### Table of distance to the site's neighbours and substitution energy, point defects in crystals that contain phosphorus

Listed here are 13 point defects in crystals that contain phosphorus together with their distance to the site's neighbours and substitution energy, each calculated with PET-MAD-S 1.6 in UPET.

```
crystal,crystal structure,defect,mean distance to neighbours (Å),substitution energy (eV)
Ti2P,P-62m,"S-doped, cell of 27 atoms",2.610,0.06
GaP,zinc blende,"As-doped, cell of 32 atoms",2.424,0.22
AlInP2,I-42d,"Zn-doped, cell of 32 atoms",2.408,0.29
MoP,WC type,"S-doped, −0.8% biaxial strain in the (0001) plane, cell of 36 atoms",2.451,0.49
Al3Ga2P5,Imm2,"Zn-doped, cell of 30 atoms",2.365,0.68
Ga2In2AsP3,R3m,"Cd-doped, cell of 32 atoms",2.503,0.71
Ba3Zn2Au2P4,P-3m1,"Hg-doped, cell of 44 atoms",2.677,0.87
Mg2SnPCl3,P4/mmm,"Sb-doped, cell of 28 atoms",2.701,1.42
Th4AsP3,Im-3m,"Si-doped, cell of 32 atoms",3.101,1.50
GaB2P3,P3m1,"Si-doped, cell of 24 atoms",1.979,1.54
AlGa3SbAsP2,Aem2,"Hg-doped, cell of 32 atoms",2.547,1.56
AlP,NiAs type,"Ge-doped, cell of 72 atoms",2.539,1.67
Al4Ga2AsP5,Cm,"Pb-doped, cell of 36 atoms",2.607,2.25
```

Si-doped Th4AsP3 shows the largest distance to the site's neighbours, 3.101 Å, whereas Si-doped GaB2P3 shows the smallest, 1.979 Å. The distance to the site's neighbours and the substitution energy do not appear to be related in any clear way here. S-doped Ti2P and Pb-doped Al4Ga2AsP5 have nearly the same distance to the site's neighbours (2.610 Å and 2.607 Å) but clearly different values of the substitution energy (0.06 eV and 2.25 eV). The mean distance to the site's neighbours is 2.404 Å among the 6 crystals that contain gallium and 2.641 Å among those that do not.